### Computed maximum gap near the Fermi level and change in volume per atom for point defects in crystals that contain zirconium

For 11 point defects in crystals that contain zirconium, the table lists maximum gap near the Fermi level and change in volume per atom. These are calculated values, obtained with r2SCAN in the unnamed plane-wave code.

\begin{tabular}{lrrrr}
\hline
crystal & crystal structure & defect & max. gap near the Fermi level (eV) & change in volume (\%) \\
\hline
ZrSiO4 & I4\_1/a & Ge-doped, cell of 48 atoms & 4.719 & 0.82 \\
Ba2ZrTiO6 & Fm-3m & F-doped, cell of 40 atoms & 2.901 & 0.60 \\
ZrHfTi2O8 & Cmm2 & 12.5\% V & 0.972 & -0.31 \\
ZrSiC2 & R3m & Ga-doped, cell of 28 atoms & 1.417 & 1.23 \\
ZrHf2TiO8 & I-4 & Nb-doped, cell of 24 atoms & 2.686 & -0.75 \\
ZrP2S6 & P4\_2/m & Pb-doped, cell of 36 atoms & 0.810 & 6.46 \\
ZrSe2 & P2\_1/c & As-doped, cell of 24 atoms & 0.431 & 0.05 \\
ScZrAgSe4 & Imma & Te-doped, cell of 56 atoms & 0.491 & 0.67 \\
Zr3HfO8 & Pmm2 & Sc-doped, cell of 24 atoms & 4.651 & -0.19 \\
Zr2InPd2Sb & I-42d & Co-doped, cell of 24 atoms & 0.611 & -1.35 \\
Zr3Ni3Sb4 & I-43d & Pt-doped, cell of 40 atoms & 0.502 & 1.15 \\
\hline
\end{tabular}

Ge-doped ZrSiO4 has the largest maximum gap near the Fermi level in the table, at 4.719 eV, and As-doped ZrSe2 the smallest, at 0.431 eV. The change in volume per atom and the maximum gap near the Fermi level seem to vary quite independently of each other in these crystals. Split the table into the 5 crystals that contain oxygen and the rest, and the mean maximum gap near the Fermi level is 3.186 eV in the first group and 0.710 eV in the second.